# Crystals of three elements: Poisson's ratio, Debye temperature and maximum zone-centre phonon frequency without LO shift

Below, 13 crystals of three elements are compared by their Poisson's ratio, Debye temperature and maximum zone-centre phonon frequency without LO shift. Every entry is a calculated result, obtained with WC in SIESTA.

```
crystal,Poisson's ratio,elastic Debye temperature (K),"max. phonon at Γ, no LO shift (cm⁻¹)"
HgCdSe2 (P-4m2),0.40,145.10,188.3
Hg3TeS2 (I-4m2),0.39,149.05,262.4
Cs2BrCl (Heusler),0.26,166.29,99.5
CdPb2Te3 (P-3m1),0.32,166.41,120.2
AlGaBi2 (P3m1),0.29,188.04,287.7
Pb2SO (R-3m),0.31,235.03,284.6
Ti2CdPb (Pmmm),0.30,287.30,230.1
CaLiSb (P4/nmm),0.20,311.10,393.6
VFeSb (half-Heusler),0.37,333.25,284.5
NbFeSb (half-Heusler),0.30,399.43,265.9
KTiS2 (P-3m1),0.25,431.15,396.9
LiNbO3 (R3c),0.26,570.46,873.8
Mg3SO2 (P-3m1),0.22,719.23,538.4
```

- The maximum zone-centre phonon frequency without LO shift ranges from 99.5 cm⁻¹ for Cs2BrCl to 873.8 cm⁻¹ for LiNbO3.
- A higher maximum zone-centre phonon frequency without LO shift usually goes together with a higher Debye temperature in this table.
- The tendency does not hold for AlGaBi2 and NbFeSb: AlGaBi2 has the higher maximum zone-centre phonon frequency without LO shift, 287.7 cm⁻¹ against 265.9 cm⁻¹, but a lower Debye temperature, 188.04 K against 399.43 K.
- HgCdSe2 and Cs2BrCl likewise do not follow the tendency. With 188.3 cm⁻¹, HgCdSe2 has a higher maximum zone-centre phonon frequency without LO shift than Cs2BrCl, which reaches 99.5 cm⁻¹. The Debye temperature of HgCdSe2 is nonetheless lower, at 145.10 K against 166.29 K.
- The mean maximum zone-centre phonon frequency without LO shift is 565.6 cm⁻¹ for the 3 crystals that contain oxygen. It is 252.9 cm⁻¹ for all other crystals in the table.
- With maximum zone-centre phonon frequencies without LO shift of 262.4 cm⁻¹ and 265.9 cm⁻¹, Hg3TeS2 and NbFeSb are close in maximum zone-centre phonon frequency without LO shift. In Debye temperature they are far apart, at 149.05 K and 399.43 K.